Computed minimum direct gap, surface energy and electron affinity of selected films with (110) faces

The table below gives the minimum direct gap, surface energy and electron affinity of 13 films with (110) faces, which I calculated with LDA in Quantum ESPRESSO.

| crystal | crystal structure | film | minimum direct gap (eV) | surface energy (J/m²) | electron affinity (eV) |
|---|---|---|---|---|---|
| CsKO(110) | half-Heusler | 7.0 Å | 1.17 | 0.3 | 1.6 |
| HfO2(110) | rutile | 10.1 Å | 3.00 | 1.5 | 4.4 |
| HfSiO4(110) | I4_1/amd | 4.6 Å | 4.01 | 1.6 | 4.1 |
| MgZnO2(110) | P4/mmm | 12.6 Å | 2.92 | 1.0 | 3.3 |
| InP(110) | zinc blende | 8.2 Å | 1.21 | 0.8 | 4.2 |
| TiO2(110) | P4_2/mnm | 9.7 Å | 1.45 | 1.1 | 6.3 |
| GaSb(110) | zinc blende | 8.6 Å | 0.95 | 0.6 | 4.2 |
| LiSi2N3(110) | Cmc2_1 | 4.6 Å | 3.47 | 2.0 | 2.3 |
| ZnTe(110) | zinc blende | 12.7 Å | 1.69 | 0.4 | 3.5 |
| CdTe(110) | zinc blende | 11.4 Å | 1.22 | 0.4 | 4.1 |
| In4Se3(110) | Pnnm | 9.3 Å | 0.27 | 0.5 | 4.7 |
| InSb(110) | zinc blende | 4.6 Å | 1.29 | 0.4 | 4.0 |
| GaN(110) | zinc blende | 11.0 Å | 1.71 | 2.2 | 4.4 |

- As a rule, a higher surface energy goes with a larger minimum direct gap in this table, with some exceptions.
- The tendency does not hold for InP(110) and ZnTe(110). Although InP(110) has the higher surface energy, 0.8 J/m² compared with 0.4 J/m², its minimum direct gap of 1.21 eV is smaller than the 1.69 eV of ZnTe(110).
- GaSb(110) and CdTe(110) likewise go against the tendency. Although GaSb(110) has the higher surface energy of the two, at 0.6 J/m² versus 0.4 J/m² for CdTe(110), its minimum direct gap of 0.95 eV is smaller than that of CdTe(110), which is 1.22 eV.